Using GPAW at the PBE level, we calculated the formation energy, elastic constant C44, longitudinal speed of sound and Debye temperature of 7 crystals of two elements. The table summarizes the results.

| crystal | formation energy (eV/atom) | C44 (GPa) | longitudinal speed of sound (km/s) | elastic Debye temperature (K) |
|---|---|---|---|---|
| SiO2 (rutile) | -2.527 | 223.5 | 11.4 | 1135.46 |
| TaAl3 (I4/mmm) | -0.318 | 103.1 | 6.3 | 508.61 |
| LaB6 (Pm-3m) | -0.557 | 91.1 | 8.6 | 800.93 |
| WO3 (P6/mmm) | -2.124 | 59.9 | 7.2 | 562.61 |
| Si5Sn3 (P-43m) | 0.141 | 51.0 | 5.4 | 359.62 |
| Na3Sb (P6_3/mmc) | -0.441 | 8.2 | 3.7 | 226.79 |
| AgCl (rock salt) | -0.448 | 6.0 | 3.1 | 136.25 |

Crystals with a higher Debye temperature tend to have a higher elastic constant C44 as well. LaB6 departs from this trend: its Debye temperature of 800.93 K exceeds the 508.61 K of TaAl3, yet its elastic constant C44 of 91.1 GPa is lower than the 103.1 GPa of TaAl3. Among these crystals, the elastic constant C44 of SiO2 is highest, at 223.5 GPa. That of AgCl is lowest, at 6.0 GPa.